The following table holds formation energy, mean nearest-neighbour distance and density of 12 crystals that contain germanium, as computed with PBEsol in the unnamed plane-wave code. The mean atomic mass follows from the formula of each crystal and is no output of the calculations.

```
crystal,structure,formation energy (eV/atom),mean nearest-neighbour distance (Å),mean atomic mass (u),density (g/cm³)
Si3Ge4C,R3m,0.32,2.243,48,4.264
ZrSi3Ge5Pb,Imm2,0.24,2.467,75,5.075
SiGe5P8,Pm,0.20,2.306,46,3.409
Si3Ge5Pb2,I-4m2,0.19,2.485,86,5.749
GeSn2N4,I-42d,0.11,1.926,52,6.826
GeSe,CsCl type,0.08,2.942,76,6.419
Si8GeSn,P1,0.04,2.379,42,3.219
ZnNiGe2,P-3m1,-0.16,2.411,67,7.231
Co6SiGe2,P-6,-0.22,2.351,59,8.784
HfMn3Fe3Ge6,P2,-0.34,2.487,73,9.143
SrAuGe3,I4mm,-0.46,2.721,100,7.854
Co3PdSi3Ge,R3,-0.51,2.341,55,7.806
```

We see a general tendency for a higher density to go with a lower formation energy. Compare ZrSi3Ge5Pb with Si8GeSn: the density of ZrSi3Ge5Pb is higher (5.075 g/cm³ against 3.219 g/cm³), and still its formation energy is higher, at 0.24 eV/atom against 0.04 eV/atom. Likewise, the comparison of Co6SiGe2 with Co3PdSi3Ge runs against the tendency. Co6SiGe2 has the higher density, 8.784 g/cm³ compared with 7.806 g/cm³, but its formation energy of -0.22 eV/atom is higher than the -0.51 eV/atom we compute for Co3PdSi3Ge. Among these crystals, HfMn3Fe3Ge6 shows the highest density (9.143 g/cm³), while Si8GeSn shows the lowest (3.219 g/cm³).